# Crystals that contain selenium: elastic constant C11, density and mean nearest-neighbour distance from calculations

Each row is one of 6 crystals that contain selenium, and the columns give the elastic constant C11, density and mean nearest-neighbour distance. The numbers are calculated, using PET-OMat-S+D3(BJ) as implemented in UPET.

```
crystal,C11 (GPa),density (g/cm³),mean nearest-neighbour distance (Å)
Ga3Se3N (P-62m),14.15,3.970,2.058
Ga7InTe3Se5 (P3m1),74.58,5.301,2.533
Ga2TeSe (P6_3mc),77.31,5.272,2.515
Bi2Se3 (R-3m),77.44,7.672,2.904
GeSn3Se4S4 (P3m1),113.61,5.172,2.570
HfSeS (P3m1),129.99,6.983,2.582
```

As a rough pattern, crystals with a larger mean nearest-neighbour distance also tend to have a higher elastic constant C11, though not every pair follows it. Ga7InTe3Se5 and Ga2TeSe go against the trend. Ga7InTe3Se5 has the larger mean nearest-neighbour distance of the two (2.533 Å versus 2.515 Å), but its elastic constant C11 of 74.58 GPa is lower than the 77.31 GPa we get for Ga2TeSe. Averaged over the 3 crystals that contain gallium, the elastic constant C11 is 55.35 GPa. Over the remaining crystals it is 107.01 GPa.